Using UPET 0.3.1 and PET-OMAD-S, the mean nearest-neighbour distance and surface energy were calculated for 9 films that contain niobium. The results are tabulated below.

```
crystal        crystal structure    film  mean nearest-neighbour distance (Å)  surface energy (J/m²)
NbW(100)                    Cmmm   8.1 Å                               2.6783                  3.307
Hf2NbN3(001)                Cmcm   4.5 Å                               2.1594                  1.212
TaNb2P3(010)                  Cc  14.1 Å                               2.4781                  2.498
NbP(110)                  I4_1md   7.0 Å                               2.4542                  2.391
NbMo(110)              CsCl type   9.0 Å                               2.6949                  2.695
TiNbCN(11-20)               P3m1   5.9 Å                               2.0382                  2.466
ZrTiNbN3(010)               Imm2   8.8 Å                               2.1204                  1.243
Nb4CN(010)                P2_1/m   9.3 Å                               2.1049                  2.856
TiNbSi2(010)                Cmmm   9.0 Å                               2.5717                  1.220
```

The largest mean nearest-neighbour distance in the table belongs to NbMo(110) (2.6949 Å), and the smallest to TiNbCN(11-20) (2.0382 Å). No clear relation between the surface energy and the mean nearest-neighbour distance is apparent in this table.